**Hafnium-doped crystals: maximum atomic spin moment and maximum gap near the Fermi level**

We calculated the maximum atomic spin moment and maximum gap near the Fermi level of 9 hafnium-doped crystals with r2SCAN, using VASP. The results are collected in the table.

```
crystal    crystal structure                      defect  max. spin moment of an atom (μB)  max. gap near the Fermi level (eV)
LiLa2FeO6                R-3  Hf-doped, cell of 40 atoms                             2.480                                0.96
Ta3VO10                 Amm2  Hf-doped, cell of 42 atoms                             0.232                                1.92
ScAl3N4                   Cm  Hf-doped, cell of 32 atoms                             0.214                                3.13
LaNbO4                I4_1/a  Hf-doped, cell of 48 atoms                             0.107                                4.47
Y3TaO7                  Cmcm  Hf-doped, cell of 44 atoms                             0.552                                2.92
LiNbO3                   R3c  Hf-doped, cell of 40 atoms                             0.391                                3.28
Ba3V2O8                 R-3m  Hf-doped, cell of 26 atoms                             0.352                                3.40
VMnCuO4                 Cmcm  Hf-doped, cell of 28 atoms                             4.431                                0.90
NbVO5                     Cm  Hf-doped, cell of 28 atoms                             0.676                                1.10
```

At the top of the range for maximum atomic spin moment was Hf-doped VMnCuO4 with 4.431 μB. At the bottom was Hf-doped LaNbO4 with 0.107 μB. Crystals with a larger maximum gap near the Fermi level mostly had a smaller maximum atomic spin moment, though not in every case. Comparing Hf-doped LiNbO3 with Hf-doped Ta3VO10 gave an exception. Hf-doped LiNbO3 had a larger maximum gap near the Fermi level, 3.28 eV against 1.92 eV, and still a maximum atomic spin moment that was larger, 0.391 μB against 0.232 μB.